I ran PBE0@PBE calculations in GPAW 26.7.0 for 10 crystals that contain magnesium. The table gives their minimum direct gaps. I took structures that had already been relaxed with PBE. The mean atomic mass is not a result of the calculations. It follows from the formula.

| crystal | structure | minimum direct gap (eV) | mean atomic mass (u) |
|---|---|---|---|
| MgZnCd6Hg2Te10 | Pm | 1.6 | 122 |
| MgZnSe2 | P6_3mc | 3.2 | 62 |
| Mg4Te2SeS | Pm | 3.0 | 58 |
| MgCdS2 | P3m1 | 3.6 | 50 |
| Mg3Se2S | P3m1 | 4.2 | 44 |
| MgSnO3 | cubic perovskite | 4.1 | 38 |
| MgZn3O4 | Cm | 3.8 | 36 |
| KMgF3 | cubic perovskite | 10.3 | 24 |
| MgCO3 | R-3c | 8.4 | 17 |
| MgBe3O4 | Cm | 8.0 | 14 |

The minimum direct gap ranges from 1.6 eV for MgZnCd6Hg2Te10 to 10.3 eV for KMgF3. Crystals with a larger minimum direct gap mostly have a lower mean atomic mass. It is a tendency, not a strict rule. Against this, Mg3Se2S has a larger minimum direct gap than MgZn3O4 (4.2 eV against 3.8 eV). Its mean atomic mass, 44 u, is higher than that of MgZn3O4, 36 u. Another exception is KMgF3 compared with MgBe3O4. KMgF3 has the larger minimum direct gap, at 10.3 eV against 8.0 eV. Its mean atomic mass is nonetheless higher, at 24 u against 14 u for MgBe3O4. 3 crystals in the table contain zinc. Their mean minimum direct gap is 2.9 eV, against 5.9 eV for the others.